For 12 films that contain potassium, we calculated the band gap, ionisation energy, surface energy and electron affinity. The calculations used r2SCAN and were carried out in GPAW.

```
crystal,crystal structure,film,band gap (eV),ionisation energy (eV),surface energy (J/m²),electron affinity (eV)
K2PtBr6(111),Fm-3m,5.8 Å,1.815,6.58,0.08,4.762
KAsF6(11-20),R-3,3.7 Å,6.834,9.87,0.12,3.033
KH2N(100),P4_2/ncm,7.4 Å,2.531,3.42,0.16,0.893
K2Te(111),antifluorite,19.0 Å,2.562,3.65,0.16,1.085
KHgSe(001),C2/m,7.2 Å,1.226,3.46,0.17,2.238
KIO3(11-20),R3m,6.2 Å,3.889,6.45,0.20,2.557
KCSN(010),Pbcm,16.4 Å,4.600,6.19,0.21,1.591
KHF2(100),I4/mcm,5.5 Å,7.923,8.88,0.27,0.958
KCl(110),rock salt,6.6 Å,4.921,5.93,0.31,1.006
KCdSb(100),P4/nmm,4.8 Å,0.905,2.98,0.36,2.076
KHgAs(11-20),P6_3/mmc,9.0 Å,1.062,3.99,0.37,2.930
KSnAs(10-10),P6_3mc,3.6 Å,0.697,4.37,0.44,3.671
```

Look down the table, and a pattern appears. A higher ionisation energy generally goes with a larger band gap. Compare KSnAs(10-10) with KH2N(100). The ionisation energy is 4.37 eV for KSnAs(10-10) and 3.42 eV for KH2N(100). The band gap is 0.697 eV for KSnAs(10-10) and 2.531 eV for KH2N(100). So KSnAs(10-10) has the higher ionisation energy but the smaller band gap.